Using Quantum ESPRESSO 7.5 at the PBEsol level, we obtained the density of states near the Fermi level, work function, surface energy and mean nearest-neighbour distance of 9 films that contain silver, as listed below.

\begin{tabular}{lrrrrrr}
\hline
crystal & crystal structure & film & DOS within 0.2 eV of the Fermi level (states/eV per atom) & work function (eV) & surface energy (J/m²) & mean nearest-neighbour distance (Å) \\
\hline
Ag2F(11-20) & CdI2 type & 7.4 Å & 0.131 & 4.431 & 0.81 & 2.42 \\
Al2NiAg(11-20) & R-3m & 7.0 Å & 0.618 & 4.488 & 1.45 & 2.49 \\
Ti2AlCo4Ag(100) & Cmmm & 6.0 Å & 0.653 & 4.603 & 2.45 & 2.41 \\
AgW2(001) & Fmmm & 20.8 Å & 0.750 & 5.770 & 4.07 & 2.69 \\
CoAg(11-20) & WC type & 6.7 Å & 1.182 & 4.400 & 1.29 & 2.44 \\
CdAg3(100) & Pnnm & 7.5 Å & 0.367 & 4.545 & 0.99 & 2.85 \\
AgAu2(010) & Immm & 6.1 Å & 0.296 & 4.986 & 1.20 & 2.85 \\
Cu2AgAuSn2(100) & I4mm & 8.2 Å & 0.373 & 4.449 & 0.93 & 2.62 \\
ScAlAg2(110) & Heusler & 9.2 Å & 0.543 & 4.072 & 1.37 & 2.77 \\
\hline
\end{tabular}

The surface energy ranges from 0.81 J/m² for Ag2F(11-20) to 4.07 J/m² for AgW2(001). With few exceptions, the surface energy is higher where the density of states near the Fermi level is higher. For CoAg(11-20) and Al2NiAg(11-20), the trend does not hold: the density of states near the Fermi level is 1.182 states/eV per atom for CoAg(11-20) and 0.618 states/eV per atom for Al2NiAg(11-20), whereas the surface energy is 1.29 J/m² and 1.45 J/m², respectively, so the surface energy of CoAg(11-20) is lower.